## Crystals of space group P4_2/nmc: density, lattice parameter c and mean nearest-neighbour distance

This table holds calculated values of density, lattice parameter c and mean nearest-neighbour distance for 7 crystals of space group P4_2/nmc. The calculations used CHGNet 0.3.0+D3(BJ) and were run in the chgnet package. The mean atomic mass is not a result of the calculations. It follows directly from the formula.

```json
[
  {"crystal": "ZrO2", "density (g/cm³)": 5.96, "c (Å)": 5.2229, "mean atomic mass (u)": 41, "mean nearest-neighbour distance (Å)": 2.1012},
  {"crystal": "HfO2", "density (g/cm³)": 10.46, "c (Å)": 5.2262, "mean atomic mass (u)": 70, "mean nearest-neighbour distance (Å)": 2.0551},
  {"crystal": "TiO2", "density (g/cm³)": 4.41, "c (Å)": 5.3193, "mean atomic mass (u)": 27, "mean nearest-neighbour distance (Å)": 1.8788},
  {"crystal": "SnO2", "density (g/cm³)": 7.19, "c (Å)": 5.3784, "mean atomic mass (u)": 50, "mean nearest-neighbour distance (Å)": 2.0592},
  {"crystal": "NaBH4", "density (g/cm³)": 1.24, "c (Å)": 5.7371, "mean atomic mass (u)": 6, "mean nearest-neighbour distance (Å)": 1.4152},
  {"crystal": "HfS2", "density (g/cm³)": 6.81, "c (Å)": 6.4653, "mean atomic mass (u)": 81, "mean nearest-neighbour distance (Å)": 2.4844},
  {"crystal": "HfSe2", "density (g/cm³)": 8.24, "c (Å)": 6.5727, "mean atomic mass (u)": 112, "mean nearest-neighbour distance (Å)": 2.6500}
]
```

At the top of the mean nearest-neighbour distance range stands HfSe2 with 2.6500 Å. At the bottom stands NaBH4 with 1.4152 Å. Crystals with a larger mean nearest-neighbour distance mostly have a higher mean atomic mass as well. ZrO2 and HfO2 go against this tendency. ZrO2 has the larger mean nearest-neighbour distance (2.1012 Å against 2.0551 Å), yet its mean atomic mass, 41 u, is lower than that of HfO2, 70 u. Each step in HfO2 2.0551 Å, HfS2 2.4844 Å, HfSe2 2.6500 Å takes one element one period further down its group, and each step raises the mean nearest-neighbour distance.